Using MACE-MPA-0 calculations run in MACE 0.3.16, the formation energy, minimum optical phonon frequency and volume per atom were determined for 10 crystals of space group P2_1/m. The results are shown below.

```
crystal	formation energy (eV/atom)	min. optical phonon at Γ (cm⁻¹)	volume per atom (Å³)
LiClO3	-0.813	28.10	13.368
Ti2NiPtSi2	-0.931	96.67	14.167
CoNiRu	0.141	100.32	12.089
SiSn2C	0.430	51.84	21.393
LaLuO3	-3.654	72.75	14.621
ZrHfCuP	-0.817	91.26	16.657
InAu2Sb	-0.125	22.80	23.049
ZrHfCN	-1.429	108.95	12.273
CoNi3Si2	-0.524	105.58	10.806
MnFeB2	-0.466	189.62	7.801
```

Among all entries, the largest volume per atom is found for InAu2Sb and the smallest volume per atom for MnFeB2, with values of 23.049 Å³ and 7.801 Å³ respectively. In these crystals, a higher minimum optical phonon frequency generally goes along with a smaller volume per atom. Comparing ZrHfCuP with LiClO3 shows a departure from the tendency: ZrHfCuP has the higher minimum optical phonon frequency (91.26 cm⁻¹ versus 28.10 cm⁻¹) but the larger volume per atom (16.657 Å³ versus 13.368 Å³).